Log entry: maximum zone-centre phonon frequencies without LO shift of crystals that contain platinum

I calculated the maximum zone-centre phonon frequencies without LO shift of 15 crystals that contain platinum with EAM in LAMMPS, and the table below lists the results. The mean atomic mass is fixed by the formula, so it is not part of the calculated results.

| crystal | structure | mean atomic mass (u) | max. phonon at Γ, no LO shift (cm⁻¹) |
|---|---|---|---|
| AgPt | WC type | 151 | 176 |
| Co2Ni5Pt | P4/mmm | 76 | 306 |
| FeCo2Pt3 | P4/mmm | 126 | 242 |
| Co3Cu2Pt3 | R3m | 111 | 287 |
| Fe3Co2Pt | P-3m1 | 80 | 294 |
| Ni2Pt | I4/mmm | 104 | 275 |
| TaCuAgPt | Pmmm | 137 | 203 |
| Fe3Ni5Pt8 | Amm2 | 126 | 242 |
| Co3Ni2Pt3 | Pmm2 | 110 | 268 |
| FePdPt2 | Pmmm | 138 | 215 |
| NiPtW2 | Pmmm | 155 | 213 |
| Co5CuPt2 | P3m1 | 94 | 311 |
| FeNi2Pt | P2/m | 92 | 287 |
| Ni4PdPt | R-3m | 89 | 260 |
| Co2NiPt | Pmmm | 93 | 289 |

Where the mean atomic mass is higher, the maximum zone-centre phonon frequency without LO shift is usually lower. The rule is not strict. One exception is Co3Cu2Pt3: its mean atomic mass is higher than that of Ni4PdPt (111 u against 89 u), yet its maximum zone-centre phonon frequency without LO shift is higher (287 cm⁻¹ against 260 cm⁻¹). The maximum zone-centre phonon frequency without LO shift runs from 176 cm⁻¹ for AgPt up to 311 cm⁻¹ for Co5CuPt2.